This page gathers mean nearest-neighbour distance and density for 11 crystals that contain selenium. None of these numbers are measured. They come from PBEsol calculations run in VASP. The mean atomic mass in the table is not a calculated result. It follows directly from the formula.

```
crystal      structure  mean nearest-neighbour distance (Å)  density (g/cm³)  mean atomic mass (u)
BiSe         rock salt                                 3.03              8.6                 144.0
Hf4TeSe7            Cm                                 2.67              7.6                 116.2
Ba2SnPbSe6      P4/mmm                                 2.85              5.8                 107.4
BaSe2             Cmcm                                 2.73              4.8                  98.4
Ba2GeTeSe2S         Pm                                 2.60              5.1                  95.0
Na2AgAuTeSe       Pmm2                                 2.88              6.7                  92.9
Zn3Sn2Se4S          Cm                                 2.55              6.1                  78.2
MgZn2Se2S         Imm2                                 2.41              4.3                  57.5
SeS             P4/mmm                                 2.64              4.8                  55.5
NbAlSe2O2         Cmmm                                 2.12              5.6                  51.6
CsNaSeO4         P-3m1                                 1.98              4.0                  42.7
```

Crystals with a higher mean atomic mass tend to have a larger mean nearest-neighbour distance as well, though not in every case. An example that breaks the pattern: Hf4TeSe7 (mean atomic mass 116.2 u, mean nearest-neighbour distance 2.67 Å) and Na2AgAuTeSe (mean atomic mass 92.9 u, mean nearest-neighbour distance 2.88 Å). Although the mean atomic mass of Hf4TeSe7 is higher, its mean nearest-neighbour distance is smaller. Likewise, Zn3Sn2Se4S and SeS do not follow the pattern. Although the mean atomic mass of Zn3Sn2Se4S (78.2 u) is higher than that of SeS (55.5 u), the mean nearest-neighbour distance of Zn3Sn2Se4S (2.55 Å) is smaller than that of SeS (2.64 Å). The largest mean nearest-neighbour distance in the table belongs to BiSe (3.03 Å). The smallest mean nearest-neighbour distance belongs to CsNaSeO4 (1.98 Å).